We calculate the work function and surface energy of 9 films with (010) faces that contain germanium with PBEsol, using GPAW, and collect the values in the table below.

```
crystal,crystal structure,film,work function (eV),surface energy (J/m²)
NiIrSiGe(010),Pmc2_1,11.8 Å,4.86,2.7
CoNiSiGe(010),Pmn2_1,15.8 Å,4.78,2.4
WMoSi3Ge(010),Amm2,6.9 Å,4.36,2.3
NiPtGe2(010),Pmc2_1,11.9 Å,4.75,1.9
YAlGe(010),Cmcm,20.6 Å,2.59,1.4
TiNbGe2(010),Cmmm,7.0 Å,4.04,1.3
Pt2SiGe(010),P2_1/m,3.6 Å,4.83,1.2
Ca2Ge(010),Pnma,7.2 Å,3.31,0.9
Ba2SiGe(010),Amm2,5.0 Å,2.29,0.7
```

The surface energy is highest for NiIrSiGe(010), at 2.7 J/m², and lowest for Ba2SiGe(010), at 0.7 J/m². The table shows a general tendency for the surface energy to increase along with the work function, although not in every case.

An exception is Pt2SiGe(010): its work function of 4.83 eV is larger than that of WMoSi3Ge(010) (4.36 eV), while its surface energy of 1.2 J/m² is lower than that of WMoSi3Ge(010) (2.3 J/m²). Of the crystals in the table, 3 contain nickel. Their mean surface energy is 2.3 J/m², that of the others 1.3 J/m².